Calculated maximum zone-centre phonon frequency without LO shift, shear modulus, elastic constant C11 and formation energy of crystals of three elements

This table collects calculated maximum zone-centre phonon frequency without LO shift, shear modulus, elastic constant C11 and formation energy for 11 crystals of three elements, obtained with PBEsol in the unnamed code.

```
crystal	structure	max. phonon at Γ, no LO shift (cm⁻¹)	shear modulus (GPa)	C11 (GPa)	formation energy (eV/atom)
GaIn2Bi3	I-4m2	173.11	15.0	59.8	0.06
MnZnGe	P4/nmm	284.64	53.2	178.4	-0.08
Al5Sb4As	I-4	326.41	30.7	91.7	-0.18
TaAl2Ru	I4/mmm	336.57	53.1	231.7	-0.18
Cd2PCl	R3m	299.70	9.2	70.2	-0.34
Cd2SnS3	P-3m1	251.73	30.9	116.3	-0.53
NbVN2	P-6	663.68	235.7	608.2	-1.29
Lu3InN4	I4/mmm	479.90	129.1	354.2	-1.38
Th2BiN2	I4/mmm	547.08	41.0	163.5	-1.57
YInO3	R32	578.50	59.5	261.1	-2.59
BaReF6	R-3m	619.72	22.3	82.5	-2.78
```

Of all entries, GaIn2Bi3 has the highest formation energy, 0.06 eV/atom, and BaReF6 the lowest, −2.78 eV/atom. Crystals with a higher maximum zone-centre phonon frequency without LO shift mostly have a lower formation energy, though not without exception. Compare Al5Sb4As and Cd2SnS3: the maximum zone-centre phonon frequency without LO shift is 326.41 cm⁻¹ for Al5Sb4As and 251.73 cm⁻¹ for Cd2SnS3, yet the formation energy of Al5Sb4As, −0.18 eV/atom, is higher than that of Cd2SnS3, −0.53 eV/atom.